**Work function, density of states near the Fermi level and surface energy across a set of films that contain carbon**

Using SIESTA with PBEsol, the work function, density of states near the Fermi level and surface energy were calculated for 15 films that contain carbon, and the results are collected in the table below.

| crystal | crystal structure | film | work function (eV) | DOS within 0.2 eV of the Fermi level (states/eV per atom) | surface energy (J/m²) |
|---|---|---|---|---|---|
| Nb2CN(10-10) | P-3m1 | 10.4 Å | 3.183 | 0.384 | 2.73 |
| TaNbCN(11-20) | R-3m | 4.7 Å | 3.978 | 0.591 | 3.21 |
| Ti2SiC(010) | Pmc2_1 | 14.1 Å | 4.091 | 0.506 | 2.46 |
| Si2GeC(11-20) | P3m1 | 7.0 Å | 4.797 | 0.257 | 1.04 |
| Ta5NbC6(100) | C2/m | 4.7 Å | 4.047 | 0.643 | 3.89 |
| NbC(10-10) | NiAs type | 10.7 Å | 3.248 | 0.489 | 2.96 |
| CsC8(10-10) | P6/mmm | 8.6 Å | 2.303 | 0.505 | 2.76 |
| GePb2C(11-20) | R3m | 8.2 Å | 3.724 | 0.347 | 0.08 |
| Ti4VCN4(001) | Immm | 14.9 Å | 3.160 | 0.389 | 3.13 |
| Ti2Mo2CN(100) | Imm2 | 6.3 Å | 3.470 | 0.914 | 2.36 |
| Ta5MoC6(100) | C2/m | 14.1 Å | 4.092 | 0.328 | 3.58 |
| Sc3CoC4(010) | Immm | 8.6 Å | 3.731 | 0.686 | 2.89 |
| Ti2CO(10-10) | R-3m | 3.5 Å | 2.804 | 0.648 | 2.77 |
| TiTa2VC4(010) | C2/m | 4.6 Å | 3.946 | 0.568 | 3.91 |
| ZrTa2C3(100) | P2_1/m | 16.6 Å | 3.255 | 0.297 | 3.57 |

Looking at the surface energy, the two ends of the range are TiTa2VC4(010) with 3.91 J/m² and GePb2C(11-20) with 0.08 J/m². The surface energy and the work function do not seem to be related in any clear way for these crystals. If the table is split, the 5 crystals that contain tantalum give a mean surface energy of 3.63 J/m², and the remaining crystals give 2.32 J/m².